The table below gives the transverse speed of sound, elastic constant C13 and band gap of 10 crystals of space group R-3 that contain oxygen, calculated with PBE in the unnamed plane-wave code.

\begin{tabular}{lrrr}
\hline
crystal & transverse speed of sound (km/s) & C13 (GPa) & band gap (eV) \\
\hline
KSbO3 & 2.7 & 21 & 2.673 \\
NaSbO3 & 2.7 & 22 & 2.670 \\
MgSiO3 & 5.6 & 68 & 5.806 \\
MgSnO3 & 3.7 & 73 & 2.592 \\
MgGeO3 & 4.4 & 73 & 3.660 \\
MgMnO3 & 4.6 & 92 & 1.532 \\
HfCoO3 & 2.4 & 97 & 0.281 \\
HfNiO3 & 2.8 & 98 & 1.355 \\
MgCoO3 & 4.3 & 98 & 0.000 \\
TiNiO3 & 4.0 & 113 & 1.046 \\
\hline
\end{tabular}

At 5.806 eV, the band gap of MgSiO3 exceeds that of every other entry, and at 0.000 eV, the band gap of MgCoO3 is below all the rest. As a rule, though not without exceptions, the crystals with a higher elastic constant C13 are those with a smaller band gap.

MgSiO3 and KSbO3 illustrate an exception: the elastic constant C13 of MgSiO3 (68 GPa) is higher than that of KSbO3 (21 GPa), but the band gap of MgSiO3 (5.806 eV) is larger than that of KSbO3 (2.673 eV). Moving down the group within the series MgSiO3 5.806 eV, MgGeO3 3.660 eV, MgSnO3 2.592 eV, the band gap goes down each time.